Chlorine-doped crystals: maximum gap near the Fermi level and substitution energy

8 chlorine-doped crystals, maximum gap near the Fermi level and substitution energy. All values calculated with PBE in CP2K 2026.2.

```
crystal,crystal structure,defect,max. gap near the Fermi level (eV),substitution energy (eV)
LaHf2AgO6,Pmn2_1,"Cl-doped, cell of 40 atoms",2.5,4.506
MgPbSeS,R3m,"Cl-doped, cell of 28 atoms",0.7,0.337
ZnCdTeSe,R3m,"Cl-doped, cell of 28 atoms",0.5,0.557
Al2S3,Cc,"Cl-doped, cell of 30 atoms",1.4,1.188
Ba2SrZr2SnO9,Cmmm,"Cl-doped, cell of 30 atoms",2.2,3.661
MgO,rock salt,"Cl-doped, cell of 54 atoms",4.1,6.526
MgZnO2,P-6m2,"Cl-doped, cell of 32 atoms",1.1,3.991
LiGaS2,I-42d,"Cl-doped, cell of 32 atoms",2.3,1.051
```

Maximum gap near the Fermi level and substitution energy tend to rise together: where maximum gap near the Fermi level is larger, substitution energy is mostly higher. Compare Cl-doped LiGaS2 and Cl-doped MgZnO2: maximum gap near the Fermi level 2.3 eV against 1.1 eV, substitution energy 1.051 eV against 3.991 eV. Here the larger maximum gap near the Fermi level comes with a substitution energy that is lower.

The energies given are for neutral defects, with the pure elements as the source and sink of exchanged atoms.